Here 6 crystals that contain aluminium are set side by side by their maximum zone-centre phonon frequency without LO shift, minimum optical phonon frequency, effective hole mass and band gap. Every value was computed with r2SCAN using VASP 6.6.1.

```
crystal    structure  max. phonon at Γ, no LO shift (cm⁻¹)  min. optical phonon at Γ (cm⁻¹)  hole mass (mₑ)  band gap (eV)
AlBP2          P-4m2                                673.13                            204.5           0.320          0.948
AlGaAsP          R3m                                427.72                             77.8           0.258          1.675
AlGaIn2P4      P-4m2                                430.58                             65.6           0.244          1.752
Al2CO          I-42d                                830.29                            280.5           1.310          2.299
Al2O3            R3m                                875.82                            235.3           0.805          5.085
AlBO3           R-3c                               1252.67                            325.5           1.275          6.852
```

In most cases, the crystals with the higher minimum optical phonon frequency are also the ones with the larger effective hole mass. The comparison between AlBO3 and Al2CO breaks the pattern. The minimum optical phonon frequency is 325.5 cm⁻¹ for AlBO3 and 280.5 cm⁻¹ for Al2CO, but the effective hole mass of AlBO3, 1.275 mₑ, is smaller than the 1.310 mₑ found for Al2CO. At one end of the range stands Al2CO, whose effective hole mass of 1.310 mₑ is the largest here. At the other end is AlGaIn2P4, with 0.244 mₑ. The 3 crystals in the table that contain oxygen have a mean effective hole mass of 1.130 mₑ, compared with 0.274 mₑ for the rest.